For this exercise, 9 films with (110) faces were calculated with MS2 in GPAW, and the table gives their ionisation energy, electron affinity and band gap. These calculations start from structures that had already been relaxed with PBEsol.

| crystal | crystal structure | film | ionisation energy (eV) | electron affinity (eV) | band gap (eV) |
|---|---|---|---|---|---|
| Cs2SiF6(110) | Fm-3m | 9.4 Å | 8.05 | 1.038 | 7.0 |
| GaAs(110) | zinc blende | 4.0 Å | 5.38 | 3.686 | 1.7 |
| InAs(110) | – | 9 Å, As at the surface | 5.05 | 3.987 | 1.1 |
| CsLi2Cl3(110) | Cmcm | 7.3 Å | 7.16 | 1.097 | 6.1 |
| KNaLi2Te2(110) | Pmma | 9.3 Å | 4.41 | 1.880 | 2.5 |
| CsCl(110) | rock salt | 9.7 Å | 5.71 | 0.837 | 4.9 |
| GeSn(110) | zinc blende | 10.8 Å, H-capped | 4.61 | 3.846 | 0.8 |
| GaP(110) | zinc blende | 7.7 Å | 5.63 | 4.194 | 1.4 |
| LiAgCl2(110) | P4/mmm | 5.3 Å | 5.45 | 3.400 | 2.0 |

On the whole, the band gap decreases as the electron affinity increases. Not every pair follows this. Although GaP(110) has a larger electron affinity than GeSn(110) (4.194 eV against 3.846 eV), its band gap is larger (1.4 eV against 0.8 eV). Averaged over the 3 crystals that contain caesium, the band gap is 6.0 eV, against 1.6 eV for the remaining crystals. The largest band gap in the table is that of Cs2SiF6(110), at 7.0 eV. At the other end stands GeSn(110), with 0.8 eV.